# Calculated density and elastic constant C12 of crystals that contain strontium

Listed below are the density and elastic constant C12 of 6 crystals that contain strontium, each of them calculated at the PBE level with VASP 6.6.1.

```
crystal           structure  density (g/cm³)  C12 (GPa)
Sr2HfTiO6              P4mm            6.191      101.6
BaSrHf2O6            P4/mmm            7.764       79.9
SrSnO3     cubic perovskite            6.074       75.2
Ba2SrO3               P-3m1            5.518       45.4
Sr2PH                P4/mmm            3.415       30.6
Sr4Bi2O              I4/mmm            5.769       19.3
```

Within this set, BaSrHf2O6 has the highest density, at 7.764 g/cm³, whereas Sr2PH has the lowest density, at 3.415 g/cm³. There is a general tendency for the elastic constant C12 to increase along with the density: a higher density usually goes together with a higher elastic constant C12. BaSrHf2O6 runs against this tendency: its density of 7.764 g/cm³ is higher than that of Sr2HfTiO6 (6.191 g/cm³), yet its elastic constant C12, 79.9 GPa, is lower than the 101.6 GPa found for Sr2HfTiO6.